GPAW 26.7.0 calculations with LDA give the formation energy and density of states near the Fermi level listed here for 17 crystals of two elements.

| crystal | formation energy (eV/atom) | DOS within 0.2 eV of the Fermi level (states/eV per atom) |
|---|---|---|
| Ni2Ge (P6_3/mmc) | -0.3468 | 0.6 |
| PtBi2 (CdI2 type) | -0.2129 | 0.6 |
| Mg5Al3 (C2) | 0.0236 | 0.4 |
| TiO (C2/m) | -2.9125 | 0.4 |
| LaAl4 (I4/mmm) | -0.3522 | 0.5 |
| PtGe2 (fluorite) | -0.3479 | 0.4 |
| NiAs2 (Pnnm) | -0.3190 | 0.4 |
| CuRu7 (P4/mmm) | 0.5457 | 1.7 |
| TiAl3 (Cu3Au type) | -0.3969 | 0.6 |
| Al5Cu2 (P-1) | -0.0970 | 0.3 |
| Cu3Ag (Cmmm) | 0.0955 | 0.3 |
| Ag3Bi (Cu3Au type) | 0.0878 | 0.3 |
| MoO2 (P4_2/mnm) | -2.3238 | 0.3 |
| TiGe2 (Fddd) | -0.5360 | 0.3 |
| HS (zinc blende) | 0.5099 | 0.5 |
| Co2C (Pnnm) | -0.0092 | 0.8 |
| Ni3Sn4 (C2/m) | -0.3055 | 0.4 |

Of all crystals here, CuRu7 has the highest formation energy and TiO the lowest. Here the density of states near the Fermi level says little about the formation energy. The 3 crystals that contain titanium have a mean formation energy of -1.2818 eV/atom, the others one of -0.2180 eV/atom.